Distance to the site's neighbours and change in volume per atom of point defects in crystals that contain selenium

The table lists the distance to the site's neighbours and change in volume per atom of 6 point defects in crystals that contain selenium, calculated with BEEF-vdW in VASP 6.6.1.

```json
[
  {"crystal": "CdSe", "crystal structure": "rock salt", "defect": "I-doped, cell of 32 atoms", "mean distance to neighbours (Å)": 3.09, "change in volume (%)": 2.2},
  {"crystal": "CdAg2SnSeS3", "crystal structure": "Cm", "defect": "Hg-doped, cell of 32 atoms", "mean distance to neighbours (Å)": 2.68, "change in volume (%)": 1.5},
  {"crystal": "Pd3Se4", "crystal structure": "I4_1/amd", "defect": "Te-doped, cell of 28 atoms", "mean distance to neighbours (Å)": 2.67, "change in volume (%)": 1.2},
  {"crystal": "WSe2", "crystal structure": "P6_3/mmc", "defect": "Rh-doped, cell of 24 atoms", "mean distance to neighbours (Å)": 2.60, "change in volume (%)": 0.5},
  {"crystal": "BeSe", "crystal structure": "zinc blende", "defect": "I-doped, cell of 54 atoms", "mean distance to neighbours (Å)": 2.54, "change in volume (%)": 1.1},
  {"crystal": "MgSe", "crystal structure": "zinc blende", "defect": "S-doped, cell of 54 atoms", "mean distance to neighbours (Å)": 2.50, "change in volume (%)": -0.6}
]
```

A larger distance to the site's neighbours usually goes together with a larger change in volume per atom in this table. Rh-doped WSe2 has a larger distance to the site's neighbours than I-doped BeSe (2.60 Å against 2.54 Å), but its change in volume per atom is smaller (0.5 % against 1.1 %). I-doped CdSe has the largest change in volume per atom (2.2 %) and S-doped MgSe the smallest (-0.6 %).